# Computed mean nearest-neighbour distance and density of crystals of space group Pm-3m

Below are 7 crystals of space group Pm-3m. Their mean nearest-neighbour distance and density come from calculations with revTPSS, run in VASP. One column needs no calculation at all. The mean atomic mass comes straight from the chemical formula.

\begin{tabular}{lrrr}
\hline
crystal & mean nearest-neighbour distance (Å) & density (g/cm³) & mean atomic mass (u) \\
\hline
Li4Mg8Ga3Ag & 2.839 & 3.1 & 33.7 \\
Li4Mg8GaAg3 & 2.856 & 3.5 & 38.5 \\
Mg3TeC & 2.428 & 3.9 & 42.5 \\
Sc3PbB & 2.522 & 5.8 & 70.6 \\
MgNi3C & 2.045 & 6.5 & 42.5 \\
Te & 3.170 & 6.6 & 127.6 \\
Fe3NiN & 2.024 & 7.6 & 48.0 \\
\hline
\end{tabular}

The highest density in this set belongs to Fe3NiN, and the lowest density belongs to Li4Mg8Ga3Ag. Their values are 7.6 g/cm³ and 3.1 g/cm³. Compare the columns for density and mean atomic mass. Where the density is higher, the mean atomic mass is mostly higher too. The tendency does not hold everywhere. Take MgNi3C and Sc3PbB. The density of MgNi3C is 6.5 g/cm³ and that of Sc3PbB is 5.8 g/cm³, so MgNi3C has the higher density. Even so, the mean atomic mass of MgNi3C is lower than that of Sc3PbB, 42.5 u compared with 70.6 u. Why is Sc3PbB less dense than MgNi3C when its atoms are heavier? Its atoms take up more room, with 20.22 Å³ against 10.77 Å³. Density equals mean atomic mass divided by volume per atom, and here the volume wins. Although MgNi3C and Te agree closely in density (6.5 g/cm³ against 6.6 g/cm³), they differ clearly in mean atomic mass. The values are 42.5 u and 127.6 u. For the density, a mean of 4.2 g/cm³ holds for the 4 crystals that contain magnesium, and a mean of 6.7 g/cm³ for the others.